**Calculated band gaps for crystals of space group R3c that contain oxygen**

This entry covers 10 crystals of space group R3c that contain oxygen. Their band gaps come from rSCAN calculations run in VASP. The structures used here come from an earlier relaxation with PBEsol. Keep in mind that the mean atomic mass comes straight from the formula, not from the calculations.

```
crystal  band gap (eV)  mean atomic mass (u)
ScGaO3           4.590                  32.5
RuBiO3           0.000                  71.6
GaInO3           2.369                  46.5
ScInO3           3.465                  41.6
LiNbO3           3.909                  29.6
ScAlO3           5.317                  24.0
TiFeO3           0.000                  30.3
NaNbO3           3.088                  32.8
AlBiO3           3.307                  56.8
AlGaO3           4.649                  28.9
```

In general, where the mean atomic mass is higher, the band gap is smaller, with some exceptions. It does not hold for AlBiO3 and TiFeO3. Here the crystal with the higher mean atomic mass, AlBiO3 (56.8 u against 30.3 u), is also the one whose band gap is larger (3.307 eV against 0.000 eV). For the 3 crystals that contain scandium, the mean band gap is 4.457 eV, while the other crystals average 2.475 eV.